We calculated the maximum shift of a host atom, outward shift of the neighbours and defect formation energy of 21 point defects in crystals that contain germanium with PBEsol, using GPAW 26.7.0, and collected the results in this table.

| crystal | crystal structure | defect | max. shift of a host atom (Å) | mean outward shift of neighbours (Å) | defect formation energy (eV) |
|---|---|---|---|---|---|
| MgZnGe2O6 | R3 | Zn-on-Ge antisite (site 2 of 2), cell of 40 atoms | 0.14 | 0.090 | 4.5 |
| Si5Ge2 | Cm | Si vacancy (site 8 of 10), cell of 27 atoms | 0.58 | -0.384 | 3.1 |
| W3MoSi6Ge2 | Pm | Si vacancy (next to 1 Mo, 5 Si and 4 W), cell of 23 atoms | 0.15 | -0.031 | 3.0 |
| Mg2Ge | antifluorite | Mg-on-Ge antisite, cell of 24 atoms | 0.07 | 0.066 | 3.0 |
| SiGe4 | C2/m | Si vacancy, cell of 29 atoms | 0.56 | -0.357 | 2.7 |
| SiGe5 | I-4m2 | Si vacancy, cell of 29 atoms | 0.38 | -0.379 | 2.5 |
| Ge6TeSe2S3 | P3m1 | Se vacancy (site 1 of 2), cell of 35 atoms | 0.27 | -0.136 | 2.5 |
| Si2Ge3Sn | I-4m2 | Si vacancy, cell of 29 atoms | 0.61 | -0.430 | 2.1 |
| Si3Ge4Sn | P-43m | Ge vacancy, cell of 31 atoms | 1.52 | -0.439 | 2.0 |
| Si2Ge2SnC | P3m1 | Si vacancy (next to 4 Ge), cell of 23 atoms | 0.43 | -0.405 | 2.0 |
| Ge3Sn3N8 | P-6 | N vacancy (next to 2 Ge and 1 Sn), cell of 27 atoms | 0.46 | -0.146 | 1.6 |
| Si3GeC2 | P3m1 | Ge-on-C antisite (site 2 of 2), cell of 24 atoms | 0.42 | 0.420 | 1.2 |
| HfGe2 | Cmcm | Ge vacancy (6-fold site), cell of 29 atoms | 0.37 | -0.093 | 1.0 |
| SiGe2Sn | R3m | Si vacancy, cell of 27 atoms | 1.95 | -0.526 | 0.8 |
| Si5GeSnC5 | Cm | Ge-on-Si antisite (next to 3 C and 1 Ge), cell of 36 atoms | 0.08 | 0.074 | 0.7 |
| SiGe7 | Cmm2 | Si-on-Ge antisite (site 2 of 4), −1% biaxial strain in the (110) plane, cell of 32 atoms | 0.04 | -0.040 | 0.0 |
| Si7Ge3 | Imm2 | Si-on-Ge antisite (site 1 of 2), cell of 30 atoms | 0.04 | -0.039 | 0.0 |
| SiGe3 | P3m1 | Ge-on-Si antisite (site 2 of 2), cell of 32 atoms | 0.04 | 0.034 | -0.1 |
| SiGe | zinc blende | Si-on-Ge antisite, cell of 54 atoms | 0.04 | -0.036 | -0.1 |
| Si5GeSn2 | Cmm2 | Ge-on-Sn antisite, cell of 32 atoms | 0.13 | -0.130 | -0.3 |
| Si3Ge2C | P3m1 | Si-on-C antisite, cell of 24 atoms | 0.35 | 0.350 | -2.0 |

For the 7 crystals that contain tin, the mean maximum shift of a host atom comes to 0.74 Å. The remaining crystals average 0.25 Å. On the whole, a larger outward shift of the neighbours goes along with a smaller maximum shift of a host atom in this table. The Ge-on-C antisite in Si3GeC2 and the Si-on-Ge antisite in SiGe7 go against the trend. With 0.420 Å against -0.040 Å, the Ge-on-C antisite in Si3GeC2 has the larger outward shift of the neighbours, yet its maximum shift of a host atom of 0.42 Å is larger than the 0.04 Å of the Si-on-Ge antisite in SiGe7.